**Computed values of mean nearest-neighbour distance and surface energy for films with (110) faces that contain aluminium**

The table below lists the mean nearest-neighbour distance and surface energy of 14 films with (110) faces that contain aluminium, all of which I calculated with CHGNet 0.3.0 in the chgnet package.

```
crystal,crystal structure,film,mean nearest-neighbour distance (Å),surface energy (J/m²)
Al2CoNi(110),P4/mmm,6.0 Å,2.4493,1.289
Al2CoIr(110),P4/mmm,4.1 Å,2.4749,1.208
AlN(110),zinc blende,10.8 Å,1.8602,1.648
AlCuTe2(110),I-42d,4.2 Å,2.5800,0.206
AlFe(110),CsCl type,6.2 Å,2.4859,1.319
ScAlGaN3(110),I4mm,4.3 Å,2.0223,0.405
AlAs(110),zinc blende,10.0 Å,2.4438,0.422
V2ZnAl(110),P4/mmm,9.1 Å,2.5397,1.197
TiTaAl8(110),P2/m,5.1 Å,2.6667,0.929
Al2O3(110),C2/m,5.7 Å,1.7840,1.158
NbAlRu2(110),P4/mmm,6.5 Å,2.5977,1.284
AlP(110),zinc blende,3.9 Å,2.3522,0.568
MnAlNi2(110),Heusler,6.1 Å,2.4447,1.192
Al3Co(110),P4/mmm,3.9 Å,2.4809,0.971
```

I found the largest mean nearest-neighbour distance for TiTaAl8(110), at 2.6667 Å, while the smallest belongs to Al2O3(110), at 1.7840 Å. As far as this table shows, the mean nearest-neighbour distance does not follow the surface energy in any obvious way.